# Distance to the site's neighbours and change in volume per atom of point defects in crystals that contain aluminium

Consider the 8 point defects in crystals that contain aluminium in the table below, whose distance to the site's neighbours and change in volume per atom have been obtained from SevenNet-l3i5 calculations run in SevenNet.

| crystal | crystal structure | defect | mean distance to neighbours (Å) | change in volume (%) |
|---|---|---|---|---|
| Al13Os4 | C2/m | Fe-doped, cell of 34 atoms | 2.70 | -1.21 |
| AlRu | CsCl type | In-doped, cell of 32 atoms | 2.70 | 1.79 |
| Al2CuO4 | spinel | Ag-doped, cell of 28 atoms | 2.11 | 2.60 |
| Al3Ga3As4P2 | P3m1 | 8.33% Mg | 2.53 | 0.66 |
| AlGa2In3P6 | C2 | Sn-doped, cell of 36 atoms | 2.55 | 0.01 |
| AlNi | CsCl type | 6.25% Ga | 2.51 | 0.16 |
| TiAl3 | C2/m | Hf-doped, cell of 24 atoms | 2.91 | 1.68 |
| Al2CS | R3m | Sb-doped, cell of 28 atoms | 2.60 | 2.34 |

The change in volume per atom is largest for Ag-doped Al2CuO4, at 2.60 %, and smallest for Fe-doped Al13Os4, at -1.21 %. No clear connection between the change in volume per atom and the distance to the site's neighbours can be read from these values.